**Computed outward shift of the neighbours, maximum shift of a host atom and defect formation energy across germanium vacancies in crystals that contain germanium**

The table below lists the outward shift of the neighbours, maximum shift of a host atom and defect formation energy of 15 germanium vacancies in crystals that contain germanium, all calculated with PBE in GPAW.

```
crystal    crystal structure                                                                              defect  mean outward shift of neighbours (Å)  max. shift of a host atom (Å)  defect formation energy (eV)
CoGe                   P2_13                                                        Ge vacancy, cell of 31 atoms                                -0.038                           0.15                          1.18
Si5Ge                   P3m1                                                        Ge vacancy, cell of 23 atoms                                -0.154                           0.18                          3.21
ZrHfGe2O8                I-4                                          Ge vacancy (site 1 of 2), cell of 23 atoms                                 0.185                           0.20                         10.50
Si5Ge3                   R3m                                          Ge vacancy (site 3 of 3), cell of 31 atoms                                -0.142                           0.24                          3.22
Ge2SnTe3                  Cm                                          Ge vacancy (site 2 of 2), cell of 23 atoms                                 0.076                           0.29                          0.49
SiGe                    Imm2               Ge vacancy, −1.2% biaxial strain in the (110) plane, cell of 31 atoms                                -0.285                           0.31                          3.54
Si11Ge5                   Pm                                          Ge vacancy (site 2 of 5), cell of 31 atoms                                -0.113                           0.32                          2.48
SiGe2                  I-4m2                                         Ge vacancy (next to 4 Si), cell of 29 atoms                                -0.333                           0.34                          3.49
Si3Ge5                 P-42m  Ge vacancy (next to 4 Ge), −1% biaxial strain in the (001) plane, cell of 31 atoms                                -0.310                           0.38                          2.58
Si13Ge3                   Cm                                          Ge vacancy (site 1 of 3), cell of 31 atoms                                -0.288                           0.41                          3.39
SiGe5                   Imm2                                Ge vacancy (next to 3 Ge and 1 Si), cell of 29 atoms                                -0.313                           0.42                          2.71
SiGe15                    Pm                                        Ge vacancy (site 14 of 15), cell of 31 atoms                                -0.202                           0.43                          2.10
Ge2Sn                  P-3m1                                         Ge vacancy (next to 4 Ge), cell of 23 atoms                                -0.373                           0.64                          2.02
Ge3Sn                   P3m1                                          Ge vacancy (site 5 of 6), cell of 31 atoms                                -0.136                           0.76                          1.90
Ge3As4                 P-43m                                                        Ge vacancy, cell of 27 atoms                                -0.722                           0.94                          0.63
```

The largest maximum shift of a host atom in the table belongs to the Ge vacancy in Ge3As4 (0.94 Å), the smallest maximum shift of a host atom to the Ge vacancy in CoGe (0.15 Å). There is a rough trend that the maximum shift of a host atom is smaller where the outward shift of the neighbours is larger.

The trend breaks for the Ge vacancy in Ge3Sn and the Ge vacancy in SiGe2. The Ge vacancy in Ge3Sn has an outward shift of the neighbours of -0.136 Å and the Ge vacancy in SiGe2 one of -0.333 Å, yet the maximum shift of a host atom is 0.76 Å for the Ge vacancy in Ge3Sn and 0.34 Å for the Ge vacancy in SiGe2, so larger for the Ge vacancy in Ge3Sn. The Ge vacancy in Ge2SnTe3 and the Ge vacancy in Si5Ge also go against the trend: the outward shift of the neighbours of the Ge vacancy in Ge2SnTe3 is larger (0.076 Å against -0.154 Å), yet its maximum shift of a host atom is larger (0.29 Å against 0.18 Å). The mean maximum shift of a host atom is 0.56 Å for the 3 crystals that contain tin and 0.36 Å for all other crystals in the table.

These are neutral defects, with energies given for exchange of atoms with the pure elements.